## Crystals with the wurtzite structure: lattice parameter c and volume per atom

We calculated the lattice parameter c and volume per atom of 9 crystals with the wurtzite structure with PBE, using VASP 6.6.1, and collected the results in the table below.

```
crystal   c (Å)  volume per atom (Å³)
CuH      4.5780                  8.13
MoN      6.2226                 11.86
ZnO      5.3051                 12.40
HgO      5.8956                 18.59
NbP      7.6636                 19.66
HfS      8.1526                 20.76
InSi     7.7222                 27.54
AgCl     6.9248                 27.73
LiI      7.4000                 33.40
```

Looking at the volume per atom, LiI comes out on top with 33.40 Å³, and CuH comes last with 8.13 Å³. As a rule of thumb for this table, the larger the lattice parameter c, the larger the volume per atom, although the trend is not strict. The trend does not hold for HfS and LiI. The lattice parameter c is 8.1526 Å for HfS and 7.4000 Å for LiI, while the volume per atom is 20.76 Å³ for HfS, which is smaller than the 33.40 Å³ of LiI.